C-axis phonon-limited resistivity at 300 K and electron–phonon coupling constant for a set of crystals of space group P4/mmm that contain ruthenium

The table lists the c-axis phonon-limited resistivity at 300 K and electron–phonon coupling constant of 13 crystals of space group P4/mmm that contain ruthenium, calculated with PBEsol in the unnamed plane-wave code.

\begin{tabular}{lrr}
\hline
crystal & c-axis phonon-limited resistivity at 300 K (μΩ cm) & electron–phonon coupling λ \\
\hline
Ta3Ru2W & 82.12 & 0.97 \\
Ta3GaRu2 & 87.43 & 0.85 \\
TiTaRu2 & 35.72 & 0.82 \\
TiTa3Ru2 & 64.00 & 0.60 \\
Cu2RuMo & 90.89 & 0.59 \\
Pt3Ru & 12.53 & 0.38 \\
AlRu2Si & 7.39 & 0.31 \\
Al2Ru & 12.72 & 0.30 \\
Ti5Ru3 & 55.86 & 0.27 \\
Al3NiRu2 & 16.48 & 0.27 \\
Ti2AlRu3 & 10.22 & 0.27 \\
NbAl2Ru3 & 10.10 & 0.22 \\
Al3Rh2Ru & 4.71 & 0.14 \\
\hline
\end{tabular}

- Crystals with a larger electron–phonon coupling constant tend to have a higher c-axis phonon-limited resistivity at 300 K, although not without exception.
- An exception is Pt3Ru: its electron–phonon coupling constant is larger than that of Ti5Ru3 (0.38 against 0.27), yet its c-axis phonon-limited resistivity at 300 K is lower (12.53 μΩ cm against 55.86 μΩ cm).
- The same deviation occurs for AlRu2Si relative to Al3NiRu2. The larger electron–phonon coupling constant belongs to AlRu2Si (0.31 vs. 0.27), but its c-axis phonon-limited resistivity at 300 K is lower (7.39 μΩ cm vs. 16.48 μΩ cm).
- The largest electron–phonon coupling constant in the table is found for Ta3Ru2W, with 0.97. The smallest electron–phonon coupling constant is that of Al3Rh2Ru, with 0.14.